### Values of density of states near the Fermi level and substitution energy for tin-doped crystals that contain copper

With PBE in VASP 6.6.1, the density of states near the Fermi level and substitution energy were calculated for 8 tin-doped crystals that contain copper, and the table collects the results.

\begin{tabular}{lrrrr}
\hline
crystal & crystal structure & defect & DOS within 0.4 eV of the Fermi level (states/eV per atom) & substitution energy (eV) \\
\hline
Al4CuRh & I422 & Sn-doped, cell of 24 atoms & 0.42 & 0.6 \\
Al3In2CuO8 & Cm & Sn-doped, cell of 28 atoms & 0.05 & 1.1 \\
AlCu3 & P4/mmm & Sn-doped, cell of 32 atoms & 0.30 & 1.1 \\
Al8Cu2PtIr & C222 & Sn-doped, cell of 36 atoms & 0.40 & 0.7 \\
Cu8SbAs3 & Amm2 & Sn-doped, cell of 24 atoms & 0.32 & 0.0 \\
Cu3AsSe4 & I-42m & Sn-doped, cell of 32 atoms & 0.45 & -1.0 \\
YCuAs2 & P4/nmm & Sn-doped, cell of 32 atoms & 0.29 & 1.5 \\
AlCu & R-3m & Sn-doped, cell of 32 atoms & 0.33 & 1.0 \\
\hline
\end{tabular}

A higher substitution energy mostly goes with a lower density of states near the Fermi level. The tendency does not hold for Sn-doped Al8Cu2PtIr and Sn-doped Cu8SbAs3: the substitution energy of Sn-doped Al8Cu2PtIr is higher (0.7 eV against 0.0 eV), but its density of states near the Fermi level, 0.40 states/eV per atom, is higher than that of Sn-doped Cu8SbAs3, 0.32 states/eV per atom. In the table, the highest density of states near the Fermi level belongs to Sn-doped Cu3AsSe4 (0.45 states/eV per atom) and the lowest density of states near the Fermi level to Sn-doped Al3In2CuO8 (0.05 states/eV per atom).

Defect energies are given for neutral defects, with atoms exchanged with the pure elements.